This table collects 14 crystals that contain strontium together with their volume per atom and formation energy. The values come from calculations with SevenNet-l3i5, run in SevenNet 0.13.0.

| crystal | volume per atom (Å³) | formation energy (eV/atom) |
|---|---|---|
| Sr3ZrRuO7 (I4mm) | 14.58 | -2.5146 |
| BaSrHfSnO6 (P4_2/m) | 14.34 | -2.7985 |
| Sr2HfTiO6 (P4/mmm) | 13.24 | -3.2403 |
| SrCa2N2 (P-3m1) | 18.86 | -0.6921 |
| Sr2TiPbO6 (P4/mmm) | 13.94 | -2.3437 |
| SrSiO3 (cubic perovskite) | 10.08 | -2.6918 |
| BaSrTa2O6 (Fm-3m) | 13.78 | -2.8620 |
| SrBiSbO6 (P312) | 15.95 | -1.6409 |
| BaSrCuP2 (Cmc2_1) | 27.29 | -0.8018 |
| SrCaSnPbO6 (I-4) | 14.15 | -1.9214 |
| Na4SrCS (P-6m2) | 23.23 | 0.0399 |
| SrNbAl2O6 (I-42m) | 10.29 | -2.6446 |
| BaSrNb2O6 (Fm-3m) | 14.03 | -2.7591 |
| SrZnAsF (P4/nmm) | 19.72 | -1.9168 |

The highest formation energy belongs to Na4SrCS (0.0399 eV/atom), and the lowest to Sr2HfTiO6 (-3.2403 eV/atom). As a general tendency, the volume per atom is larger where the formation energy is higher. The trend is not followed by Sr2TiPbO6 and BaSrHfSnO6. The formation energy of Sr2TiPbO6 is higher (-2.3437 eV/atom, against -2.7985 eV/atom for BaSrHfSnO6), while the volume per atom of Sr2TiPbO6, at 13.94 Å³, is smaller than the 14.34 Å³ of BaSrHfSnO6.